**Calculated band gaps of crystals that contain cadmium**

The table lists the band gaps of 13 crystals that contain cadmium, calculated with HSE06 in VASP 6.6.1. Before the property calculations, each structure was relaxed with PBEsol. Unlike the calculated columns, the mean atomic mass comes from the formula.

```
crystal             band gap (eV)  mean atomic mass (u)
CdCu4HgSi2Se8 (Pm)            1.3                    78
Cd6Te2SeS3 (P3m1)             0.9                    92
Cd3SnTeSe3 (P3m1)             1.4                   103
CdSnTeSe (P4mm)               0.0                   109
Cd4PbTe4Se (R3m)              1.4                   125
Cd5Se4S (R3m)                 1.6                    91
KCdSb (P4/nmm)                0.4                    91
Mg3CdTe4 (Pm)                 2.7                    87
ZnCd3Se4 (P-43m)              1.7                    90
MgCdHg2Te4 (Pm)               0.8                   131
MgCdF4 (Cmmm)                 6.4                    35
Cd3HgTe3S (Cm)                0.9                   119
ZnCd2Se3 (I-4m2)              1.8                    88
```

CdSnTeSe sits at the bottom of the band gap range with 0.0 eV, and MgCdF4 at the top with 6.4 eV. Crystals with a larger band gap tend to have a lower mean atomic mass.

Exceptions exist. One is Cd4PbTe4Se, whose band gap of 1.4 eV is larger than the 0.4 eV of KCdSb, while its mean atomic mass of 125 u is higher than the 91 u of KCdSb. Averaged over the 3 crystals that contain magnesium, the band gap is 3.3 eV, against 1.1 eV for the rest.